The mean nearest-neighbour distance, density and formation energy given here for 10 crystals of space group Cmmm are computed values. They come from SevenNet-l3i5 calculations carried out with SevenNet. The mean atomic mass is not a calculated result. It follows directly from the chemical formula.

| crystal | mean atomic mass (u) | mean nearest-neighbour distance (Å) | density (g/cm³) | formation energy (eV/atom) |
|---|---|---|---|---|
| Sc3AlN4 | 27 | 2.19 | 4.2 | -1.6838 |
| Zr2SiGeO8 | 34 | 1.89 | 5.1 | -2.5839 |
| VCrS4 | 39 | 2.30 | 3.8 | -0.5844 |
| Ba2SrTi3O9 | 43 | 2.16 | 5.6 | -3.1000 |
| BaSrZr2O6 | 50 | 2.25 | 5.6 | -3.2164 |
| Ba3SrSi8 | 60 | 2.74 | 4.0 | -0.3372 |
| Ta2O5 | 63 | 1.95 | 7.4 | -2.8414 |
| HfTiN | 80 | 2.15 | 9.5 | -1.3034 |
| Nb2Se5 | 83 | 2.54 | 4.5 | -0.4224 |
| PtIr | 194 | 2.72 | 20.9 | 0.1761 |

The formation energy of PtIr is the highest in this set, at 0.1761 eV/atom. At the other end, BaSrZr2O6 has a formation energy of -3.2164 eV/atom. Sorting by mean nearest-neighbour distance roughly sorts the crystals by formation energy as well. Where the mean nearest-neighbour distance is larger, the formation energy is usually higher.

An example against the trend is BaSrZr2O6. Its mean nearest-neighbour distance of 2.25 Å exceeds the 1.89 Å of Zr2SiGeO8. Its formation energy of -3.2164 eV/atom is nonetheless lower than that of Zr2SiGeO8, which is -2.5839 eV/atom. Ba2SrTi3O9 and HfTiN are almost equal in mean nearest-neighbour distance. They are far apart in formation energy: -3.1000 eV/atom against -1.3034 eV/atom. Their values of mean nearest-neighbour distance are 2.16 Å and 2.15 Å.